# The effective electron mass, minimum direct gap and effective hole mass of crystals of two elements

Calculations with PBEsol in GPAW gave the effective electron mass, minimum direct gap and effective hole mass of 9 crystals of two elements. The table below shows the results. The column for mean atomic mass is taken from the formula of each crystal. It is not a calculated result.

| crystal | structure | electron mass (mₑ) | minimum direct gap (eV) | mean atomic mass (u) | hole mass (mₑ) |
|---|---|---|---|---|---|
| GeS2 | P4_12_12 | 0.6 | 2.156 | 46 | 0.8 |
| Nb2O5 | C2/c | 1.2 | 2.708 | 38 | 3.4 |
| AgCl | wurtzite | 0.3 | 1.024 | 72 | 0.7 |
| TiO2 | C2/m | 2.0 | 2.996 | 27 | 3.8 |
| SrSe | rock salt | 0.4 | 2.663 | 83 | 0.4 |
| CsAu | CsCl type | 0.2 | 1.288 | 165 | 0.1 |
| Cs2Te3 | Cmc2_1 | 0.6 | 0.518 | 130 | 0.6 |
| Al7Te10 | R32 | 0.8 | 1.440 | 86 | 2.5 |
| Lu2O3 | P-3m1 | 0.4 | 3.762 | 80 | 0.8 |

Crystals with a larger effective hole mass mostly have a larger effective electron mass as well. Compare Lu2O3 and Cs2Te3. The effective hole mass is 0.8 mₑ for Lu2O3 and 0.6 mₑ for Cs2Te3. The effective electron mass is 0.4 mₑ for Lu2O3 and 0.6 mₑ for Cs2Te3. So Lu2O3 has the larger effective hole mass but the smaller effective electron mass.